# Calculated change in volume per atom and distance to the site's neighbours of point defects in crystals that contain antimony

Here we look at 11 point defects in crystals that contain antimony. For each one, PBE calculations in CP2K gave the change in volume per atom and distance to the site's neighbours shown in the table.

| crystal | crystal structure | defect | change in volume (%) | mean distance to neighbours (Å) |
|---|---|---|---|---|
| CaZn2Sb2 | P-3m1 | Bi-doped, cell of 30 atoms | 0.91 | 3.233 |
| Sb | C2/m | 3.12% Ge, +0.75% biaxial strain in the (11-20) plane | -0.78 | 3.051 |
| InSb | wurtzite | 12.5% Pb | 2.34 | 3.025 |
| NbSb2 | C2/m | 8.33% W | -0.47 | 2.944 |
| In2SbAs | R3m | 25% Se | 2.18 | 2.804 |
| Ga4SbAs3 | R3m | 6.25% Sn | 2.48 | 2.752 |
| Al3In2Sb5 | R3m | 12.5% Si | -0.60 | 2.681 |
| TaNb5Sb6 | Cm | 5.56% Si | -1.17 | 2.667 |
| GaAlSb2 | R3m | Zn-doped, cell of 28 atoms | -0.38 | 2.662 |
| In3SbP2 | C222 | 25% Si | 0.97 | 2.622 |
| Al2B3Sb5 | Imm2 | 10% Te | 0.66 | 2.415 |

Sorting by change in volume per atom does not sort the crystals by distance to the site's neighbours in any clear way, so the two seem unrelated in this table. The change in volume per atom ranges from -1.17 % for TaNb5Sb6 with 5.56% Si up to 2.48 % for Ga4SbAs3 with 6.25% Sn.